## Calculated band gap, surface energy and ionisation energy of films with (110) faces

We used the unnamed code with r2SCAN to calculate the band gap, surface energy and ionisation energy of 7 films with (110) faces. The table shows the values.

| crystal | crystal structure | film | band gap (eV) | surface energy (J/m²) | ionisation energy (eV) |
|---|---|---|---|---|---|
| HgTe(110) | zinc blende | 11.5 Å | 0.6 | 0.157 | 5.1 |
| SnSeS(110) | Imma | 10.8 Å | 0.9 | 0.332 | 6.0 |
| AgGaS2(110) | I-42d | 14.0 Å | 2.0 | 0.462 | 6.2 |
| SrCl2(110) | fluorite | 22.0 Å | 5.4 | 0.330 | 6.5 |
| SrF2(110) | fluorite | 10.2 Å | 6.3 | 0.652 | 6.8 |
| NbBiO4(110) | Cmc2_1 | 3.8 Å | 3.5 | 0.421 | 7.2 |
| In2Ge2O7(110) | C2/m | 15.7 Å | 2.4 | 1.001 | 7.7 |

At 7.7 eV, the ionisation energy of In2Ge2O7(110) is the highest in the set. The ionisation energy of HgTe(110) is the lowest, at 5.1 eV. Crystals with a higher surface energy mostly have a higher ionisation energy as well. SnSeS(110) and SrCl2(110) go against this tendency. The surface energy of SnSeS(110) is higher (0.332 J/m² against 0.330 J/m²), yet its ionisation energy is lower (6.0 eV against 6.5 eV).